Values of Debye temperature, longitudinal speed of sound and volume per atom in a set of crystals of 5 elements

For 14 crystals of 5 elements, the Debye temperature, longitudinal speed of sound and volume per atom were calculated with MACE-MPA-0+D3(BJ) using MACE, and the results are collected below.

```
crystal,elastic Debye temperature (K),longitudinal speed of sound (km/s),volume per atom (Å³)
ScNbSiGeO8 (I-4m2),620.3,8.25,11.11
ZrHfSiGeO8 (I-4m2),564.0,7.36,11.45
BaSrTiSnO6 (I-4),545.0,6.78,13.10
Na2InH4ClO4 (P4/nmm),279.0,4.00,13.48
BaSrZrTiO6 (F-43m),567.4,7.18,13.59
BaSrZrPdO6 (F-43m),469.2,6.17,13.68
HfSiGe2N4O2 (P1),388.8,4.86,14.37
Ba2ZrHf3Sn2O12 (Cm),384.2,5.51,14.72
CsRbMnHgF6 (P4_2/mmc),277.1,4.21,17.83
Mg2ZnCdSe2S2 (C2/m),357.2,5.11,18.95
Al3Ga2InAs2P4 (P1),383.2,6.06,21.87
AlGa2InSbP3 (Pm),299.6,5.01,23.36
Al2GaSbAsP (P1),337.3,5.49,23.49
Al3In3SbAs2P3 (Cm),296.2,5.07,25.06
```

- ScNbSiGeO8 has the highest longitudinal speed of sound (8.25 km/s) and Na2InH4ClO4 the lowest longitudinal speed of sound (4.00 km/s).
- Across the table, a higher Debye temperature and a higher longitudinal speed of sound generally occur together.
- Compared with Al2GaSbAsP, HfSiGe2N4O2 has a higher Debye temperature (388.8 K versus 337.3 K) and yet a lower longitudinal speed of sound (4.86 km/s versus 5.49 km/s).

Calculations of this kind do not show whether all of these crystals can be made. Some of them exist only on paper.